For 15 crystals of space group P4/mbm I computed the net spin moments per atom using PBEsol as implemented in VASP 6.6.1. The values are collected below. The mean atomic mass is not a result of the calculations. It follows directly from the formula.

\begin{tabular}{lrr}
\hline
crystal & net moment per atom (μB) & mean atomic mass (u) \\
\hline
Nb2MnB2 & 0.08 & 52 \\
Sr2NiWO6 & 0.09 & 51 \\
MnCr2B2 & 0.18 & 36 \\
Mg2CoIr5B2 & 0.25 & 109 \\
SrRuO3 & 0.34 & 47 \\
FeMo2B2 & 0.35 & 54 \\
MnW2B2 & 0.39 & 89 \\
MnMo2B2 & 0.42 & 54 \\
Mn2Ga5 & 0.58 & 65 \\
Pr2Ge2Sn & 0.91 & 109 \\
Pr2InGe2 & 0.94 & 108 \\
Pr2SnPb2 & 0.97 & 163 \\
Nd2MgCu2 & 1.48 & 88 \\
Gd2MgGe2 & 2.83 & 97 \\
Gd2Pd2Pb & 2.83 & 147 \\
\hline
\end{tabular}

Down the group, in MnCr2B2 0.18 μB, MnMo2B2 0.42 μB, MnW2B2 0.39 μB, the net spin moment per atom changes direction along the way. I see the net spin moment per atom and the mean atomic mass rising together in most cases: a crystal with a larger net spin moment per atom usually has a higher mean atomic mass.

Mn2Ga5 does not fit this: its net spin moment per atom is larger than that of Mg2CoIr5B2 (0.58 μB against 0.25 μB), yet its mean atomic mass is lower (65 u against 109 u). I get a mean net spin moment per atom of 0.28 μB for the 6 crystals that contain boron and 1.22 μB for the remaining ones.